**Computed bulk modulus, mean nearest-neighbour distance and density for crystals that contain lanthanum**

The table below lists the bulk modulus, mean nearest-neighbour distance and density of 10 crystals that contain lanthanum, which I calculated with PET-OMat-S in UPET 0.3.1. The mean atomic mass in the table is not a result of the calculations but follows directly from the chemical formula.

```
crystal,bulk modulus (GPa),mean nearest-neighbour distance (Å),mean atomic mass (u),density (g/cm³)
La3Pb (Cu3Au type),39.9,3.59,156.0,7.90
LaPb3 (Cu3Au type),44.3,3.52,190.1,10.21
LaIn (CsCl type),46.6,3.43,126.9,6.78
La12Mg2InPb (P1),31.1,3.41,127.3,6.21
LaMnCo (Imma),61.8,2.73,84.3,7.98
La2SnPbS6 (P2_1/c),51.9,2.69,79.6,5.13
La2FeCoSi2 (P-4m2),70.8,2.57,74.8,6.24
LaCoNiGe2 (I-4m2),103.1,2.55,80.4,7.63
LaNbC2 (R-3m),169.8,2.38,64.0,7.18
La2VMnO6 (R-3),140.2,2.07,48.0,6.23
```

The bulk modulus ranges from 31.1 GPa for La12Mg2InPb to 169.8 GPa for LaNbC2. There is a general tendency for the bulk modulus to be lower when the mean nearest-neighbour distance is larger. This does not hold for LaPb3 and La12Mg2InPb. Although the mean nearest-neighbour distance of LaPb3 is larger (3.52 Å compared with 3.41 Å), its bulk modulus of 44.3 GPa is higher than the 31.1 GPa of La12Mg2InPb. Averaged over the 4 crystals that contain lead, the bulk modulus is 41.8 GPa. For the remaining crystals, the mean is 98.7 GPa. Some of the crystals considered here exist only on paper, and these calculations do not establish whether they can be made.